Grüneisen parameter, elastic constant C44 and linear thermal expansion coefficient at 300 K for a set of crystals that contain sodium

The values in the table below are the Grüneisen parameter, elastic constant C44 and linear thermal expansion coefficient at 300 K of 17 crystals that contain sodium, calculated with PET-OMAD-S using UPET.

| crystal | Grüneisen parameter at 300 K | C44 (GPa) | linear thermal expansion at 300 K (×10⁻⁶/K) |
|---|---|---|---|
| NaSnP (P6_3mc) | 1.450 | 12 | 25.5 |
| NaPb3 (Cu3Au type) | 2.170 | 17 | 30.8 |
| NaAg2 (cubic Laves) | 1.565 | 29 | 18.8 |
| NaHF2 (R-3m) | 1.195 | 7 | 33.1 |
| Cs2NaScF6 (Fm-3m) | 1.778 | 24 | 34.0 |
| Na2LiPb (F-43m) | 1.589 | 14 | 47.0 |
| NaSbTe2 (R-3m) | 1.891 | 19 | 27.6 |
| NaAlSi (P4/nmm) | 1.292 | 20 | 21.1 |
| NaNbO3 (R3c) | 1.107 | 41 | 9.2 |
| NaNbO3 (R-3) | 1.183 | 27 | 14.1 |
| Na2HgO2 (I4/mmm) | 1.338 | 20 | 25.1 |
| NaYS2 (R-3m) | 1.967 | 29 | 24.0 |
| NaScO2 (R-3m) | 1.449 | 48 | 13.8 |
| NaAu2 (cubic Laves) | 1.581 | 38 | 13.0 |
| NaBr (rock salt) | 1.665 | 10 | 40.9 |
| NaNbS2 (P6_3/mmc) | 1.321 | 43 | 12.1 |
| Rb2NaRhF6 (Fm-3m) | 1.628 | 19 | 30.1 |

The linear thermal expansion coefficient at 300 K and the elastic constant C44 broadly run against each other here, so that a larger linear thermal expansion coefficient at 300 K usually comes with a lower elastic constant C44. An example that does not follow the pattern is Cs2NaScF6, whose linear thermal expansion coefficient at 300 K of 34.0 ×10⁻⁶/K exceeds the 25.5 ×10⁻⁶/K of NaSnP, while the elastic constant C44 of Cs2NaScF6 (24 GPa) is higher than that of NaSnP (12 GPa).